Crystals of space group I4_1md: band gaps

We calculated band gaps for 6 crystals of space group I4_1md. The method was mBJ. The program was VASP 6.6.1. The results are listed below. The structures used here come from an earlier relaxation with PBE. Unlike the other columns, the mean atomic mass needs no calculation. It is fixed by the formula.

| crystal | mean atomic mass (u) | band gap (eV) |
|---|---|---|
| B2TeS2 | 43 | 2.387 |
| SnSiO4 | 35 | 3.825 |
| TaAlO4 | 45 | 4.129 |
| NbAs | 84 | 0.000 |
| NbP | 62 | 0.000 |
| NbN | 53 | 0.415 |

Crystals with a higher mean atomic mass mostly have a smaller band gap. Compare TaAlO4 with B2TeS2. The mean atomic mass of TaAlO4, 45 u, is higher than the 43 u of B2TeS2. The band gap of TaAlO4, 4.129 eV, is larger than the 2.387 eV of B2TeS2. This goes against the tendency.